**Crystals that contain indium: band gaps**

Here we collect the band gaps of 9 crystals that contain indium. The values come from calculations with PBE, run in ABINIT 10.8.3. The crystal structures had been relaxed with PBEsol before these calculations. The mean atomic mass comes from the chemical formula, not from the calculations.

```
crystal     structure  band gap (eV)  mean atomic mass (u)
InBi        NiAs type          0.000                 161.9
GaInTe3      P6_3/mmc          0.000                 113.5
NaIn3      Cu3Au type          0.000                  91.9
AlIn3As4           Cm          0.147                  83.9
In2PbO4          Ama2          2.439                  71.5
Ba2TaInO6      P4/mmm          0.627                  66.6
AlInCu2O4        P2/m          1.034                  41.6
In2B3N5            C2          2.128                  33.2
Al3InO6           R-3          3.847                  29.2
```

There is an inverse trend between the band gap and the mean atomic mass. Crystals with a larger band gap mostly show a lower mean atomic mass. In2PbO4 and AlInCu2O4 go against this trend. In2PbO4 has the larger band gap of the two, 2.439 eV against 1.034 eV. Yet its mean atomic mass is higher: 71.5 u against 41.6 u. Crystals that contain oxygen number 4. On average their band gap is 1.987 eV, against 0.455 eV for the others.